Calculated formation energy and maximum atomic spin moment for crystals of space group P3m1

The table lists the formation energy and maximum atomic spin moment of 9 crystals of space group P3m1. All values were calculated with PBE+D3(BJ) in the unnamed plane-wave code.

| crystal | formation energy (eV/atom) | max. spin moment of an atom (μB) |
|---|---|---|
| NaIn2CuI8 | -0.6771 | 0.11 |
| InCuBr4 | -0.6057 | 0.31 |
| VMoSeS3 | -0.9311 | 0.65 |
| V2TeSeS2 | -0.7235 | 0.77 |
| VBiSe2S2 | -0.3073 | 0.78 |
| Ta3VSe8 | -0.7781 | 0.85 |
| Ti2VSe2S4 | -1.1627 | 0.91 |
| Hf2V2SeS7 | -1.2388 | 1.05 |
| Zr3VSe7S | -1.1844 | 1.24 |

- In most cases, a higher formation energy goes with a smaller maximum atomic spin moment. Exceptions may occur.
- Against this tendency, the maximum atomic spin moment of VBiSe2S2 (0.78 μB) is larger than that of NaIn2CuI8 (0.11 μB), although VBiSe2S2 has a higher formation energy (-0.3073 eV/atom against -0.6771 eV/atom).
- The formation energy ranges from -1.2388 eV/atom for Hf2V2SeS7 to -0.3073 eV/atom for VBiSe2S2.